## Table of crystals of space group P-31c with their maximum atomic spin moment and lattice parameter a

Calculations with PBE+U, run in VASP 6.6.1, provide the maximum atomic spin moment and lattice parameter a of the 11 crystals of space group P-31c in the table below.

```
crystal      max. spin moment of an atom (μB)  a (Å)
CaNiCuF6                                  1.8  5.271
CaLiVF6                                   1.9  5.223
SrLiVF6                                   1.9  5.304
BaLiVF6                                   1.9  5.378
CaVCuF6                                   2.0  5.438
LiMgNiF6                                  2.3  4.971
Li2Cr2Al2O7                               2.8  4.958
NaCaCrF6                                  2.9  5.504
CaLiCrF6                                  2.9  5.182
Na2Fe2C2O7                                3.7  5.009
MnAg5AsO6                                 4.6  5.712
```

Of all entries, MnAg5AsO6 has the largest maximum atomic spin moment, at 4.6 μB, and CaNiCuF6 the smallest maximum atomic spin moment, at 1.8 μB. In this table, the maximum atomic spin moment and the lattice parameter a show no clear relation. Splitting the table, we find a mean maximum atomic spin moment of 3.7 μB for the 3 crystals that contain oxygen and of 2.2 μB for all others.